## Table of maximum atomic spin moment and degree of spin polarisation near the Fermi level: crystals that contain cobalt

Calculated with vdW-DF-C09 in SIESTA 5.4.2, the maximum atomic spin moment and degree of spin polarisation near the Fermi level of 12 crystals that contain cobalt are collected in the table below. All calculations use structures previously relaxed with PBEsol.

```
crystal,structure,max. spin moment of an atom (μB),degree of spin polarisation (%)
LaCo5,P6/mmm,1.366,73
La2TiCoO6,Fm-3m,0.878,99
Co4Ru,C2/m,1.246,18
YMnCo,Imma,2.084,9
Al2CoAg,P4/mmm,0.341,4
Co7Cu,C2/m,1.595,71
Co3Au,Cu3Au type,1.640,76
Co2NiPt,Cmmm,1.632,67
MgCdCo2O4,R3m,2.454,76
FeCoNi2,Pmm2,2.654,53
FeCo3Ni3Pt,P-4m2,2.603,59
FeCoB2,Pmc2_1,0.969,64
```

Across the table, the maximum atomic spin moment says little about the degree of spin polarisation near the Fermi level. Split by whether they contain nickel, the crystals differ in mean maximum atomic spin moment: 2.296 μB for those 3, 1.397 μB for the others.